The values in the table are not measured but calculated: substitution energy and distance to the site's neighbours for 10 point defects in crystals that contain tin, obtained with PBEsol in GPAW.

| crystal | crystal structure | defect | substitution energy (eV) | mean distance to neighbours (Å) |
|---|---|---|---|---|
| CdCu2SnSe4 | I-42m | Sb-doped, cell of 32 atoms | 1.090 | 2.67 |
| Cu2ZnSnS4 | I-42m | Zr-doped, cell of 32 atoms | -0.639 | 2.42 |
| Ge3Sn | R3m | Si-doped, +0.5% biaxial strain in the (0001) plane, cell of 28 atoms | 0.150 | 2.47 |
| Si5Sn | Fmm2 | Ge-doped, cell of 36 atoms | 0.007 | 2.42 |
| Ge5Sn3 | P3m1 | In-doped, cell of 32 atoms | 0.255 | 2.59 |
| Si3Ge4Sn | Pmm2 | As-doped, cell of 32 atoms | 0.374 | 2.54 |
| HfSnS4 | Imma | In-doped, cell of 24 atoms | 3.991 | 2.62 |
| Nb2SnC | P6_3/mmc | Pb-doped, cell of 32 atoms | 0.670 | 3.11 |
| Cs6ZnSnS6 | Cm | P-doped, cell of 28 atoms | 2.490 | 2.45 |
| SnC | zinc blende | Al-doped, cell of 32 atoms | -0.633 | 2.05 |

As a rule, the distance to the site's neighbours and the substitution energy rise together here, although the rule need not hold for every pair. Not every pair follows this. Although In-doped Ge5Sn3 has a larger distance to the site's neighbours than P-doped Cs6ZnSnS6 (2.59 Å against 2.45 Å), its substitution energy is lower (0.255 eV against 2.490 eV). An almost equal distance to the site's neighbours does not guarantee a similar substitution energy. Ge-doped Si5Sn and P-doped Cs6ZnSnS6 have distances to the site's neighbours of 2.42 Å and 2.45 Å, yet substitution energies of 0.007 eV and 2.490 eV.

The defects are neutral, and their energies are for atoms exchanged with the pure elements.